## Electron affinity and band gap in films with (110) faces

Listed here are 13 films with (110) faces with their electron affinity and band gap, as calculated with PBE in PySCF 2.15.1. Before these calculations I relaxed the crystal structures with a different method, PBEsol.

| crystal | crystal structure | film | electron affinity (eV) | band gap (eV) |
|---|---|---|---|---|
| In2BiP(110) | – | 8 Å, Bi at the surface | 3.339 | 0.170 |
| In2PN(110) | – | 8 Å, N at the surface | 4.612 | 0.214 |
| Sb4Te3Se3(110) | P-1 | 14.0 Å | 4.542 | 0.353 |
| InAs(110) | zinc blende | 6.4 Å | 4.374 | 0.396 |
| GaIn2N3(110) | – | 11 Å, Ga at the surface | 5.093 | 0.413 |
| BP(110) | – | 10 Å, P at the surface | 5.069 | 0.528 |
| InP(110) | zinc blende | 6.2 Å | 4.596 | 0.603 |
| GaSb(110) | zinc blende | 4.3 Å | 3.771 | 0.947 |
| SnS2(110) | I-42d | 6.1 Å | 5.547 | 1.014 |
| PbSe(110) | rock salt | 8.7 Å | 3.603 | 1.058 |
| In2AsP(110) | – | 8 Å, As at the surface | 3.628 | 1.168 |
| AlP(110) | zinc blende | 15.5 Å | 4.534 | 1.221 |
| ZnSe(110) | zinc blende | 6.0 Å | 3.527 | 2.023 |

Sorting the crystals by band gap brings no clear order into their electron affinity. The electron affinity ranges from 3.339 eV for In2BiP(110) to 5.547 eV for SnS2(110).